Using UPET 0.3.1 with PET-OMat-S, we calculated the volume per atom and density of 9 crystals of three elements, and the results are collected in the table. Values of mean atomic mass follow from the formula alone.

| crystal | volume per atom (Å³) | density (g/cm³) | mean atomic mass (u) |
|---|---|---|---|
| CoNi2Cu (R3m) | 11.02 | 9.037 | 60.0 |
| V3Ni4Si (Pm) | 11.84 | 7.290 | 52.0 |
| Sc3InN4 (Pm-3m) | 11.94 | 5.315 | 38.2 |
| Co2NiPd (P4/mmm) | 12.10 | 9.709 | 70.7 |
| Co4NiSi10 (C2/m) | 12.84 | 4.960 | 38.4 |
| Bi2TeO2 (I4/mmm) | 20.77 | 9.236 | 115.5 |
| Ge4SeS3 (Pm-3m) | 20.86 | 4.633 | 58.2 |
| Al3Sb2N (P3m1) | 23.17 | 4.043 | 56.4 |
| Ga2SbP3 (I-4m2) | 23.93 | 4.095 | 59.0 |

Ga2SbP3 has the largest volume per atom in the table, at 23.93 Å³, and CoNi2Cu the smallest, at 11.02 Å³. In general, a larger volume per atom goes with a lower density in this table. Consider Bi2TeO2 and Sc3InN4. Although the volume per atom of Bi2TeO2 is larger (20.77 Å³ against 11.94 Å³), its density is higher: 9.236 g/cm³ against 5.315 g/cm³. Heavier atoms explain why Bi2TeO2 is denser than Sc3InN4 while having the larger volume per atom. The mean atomic mass is 115.5 u for Bi2TeO2 and 38.2 u for Sc3InN4, and density is this mass divided by the volume per atom. Co2NiPd is another exception: its volume per atom is larger than that of CoNi2Cu (12.10 Å³ vs. 11.02 Å³), yet its density is higher (9.709 g/cm³ vs. 9.037 g/cm³). The higher density of Co2NiPd comes from its heavier atoms, 70.7 u on average against 60.0 u for CoNi2Cu. Density is mean atomic mass over volume per atom, and the mass difference outweighs the larger volume per atom of Co2NiPd.